# A table of band gaps for crystals that contain oxygen

For this part of the report we calculated the band gaps of 7 crystals that contain oxygen using ωB97X in VASP 6.6.1, and the results are collected in the table. The structures we used were relaxed beforehand with a different method, r2SCAN. Only the mean atomic mass is not a calculated result here. It follows from the formula alone.

```
crystal          structure  mean atomic mass (u)  band gap (eV)
TiVO3                  R3c                  29.4          5.475
SnO2                rutile                  50.2          7.823
KTaO3     cubic perovskite                  53.6          8.520
HfSn3O8               C222                  55.2          9.174
NbInO4                P2/c                  45.3          9.890
LaLu2YO6            P4/mmm                  67.4          7.799
Zr3HfO8               C222                  48.3         10.810
```

Comparing the mean atomic mass with the band gap does not show a clear pattern for these crystals.